We look at 8 crystals of space group I-42m. Their band gaps were calculated with HSE06. The code was the unnamed code. The crystal structures were relaxed beforehand with PBE. Unlike the other columns, the mean atomic mass is not computed. The formula gives it.

```
crystal,mean atomic mass (u),band gap (eV)
CdCu2SnS4,61,0.94
Cu2ZnSnS4,55,1.01
ZnAg2SnS4,66,1.21
Zn2InCuSe4,78,1.29
GaCd2CuS4,61,1.76
SrTi2PbO6,49,3.12
SrCaTi2O6,32,3.61
Na3PO4,20,5.49
```

- There is a tendency here. A larger band gap mostly means a lower mean atomic mass.
- Compare Zn2InCuSe4 with CdCu2SnS4. Zn2InCuSe4 has the larger band gap: 1.29 eV against 0.94 eV. Its mean atomic mass is higher, though: 78 u against 61 u.
- Consider the 3 crystals that contain oxygen. On average their band gap is 4.07 eV. The remaining crystals average 1.24 eV.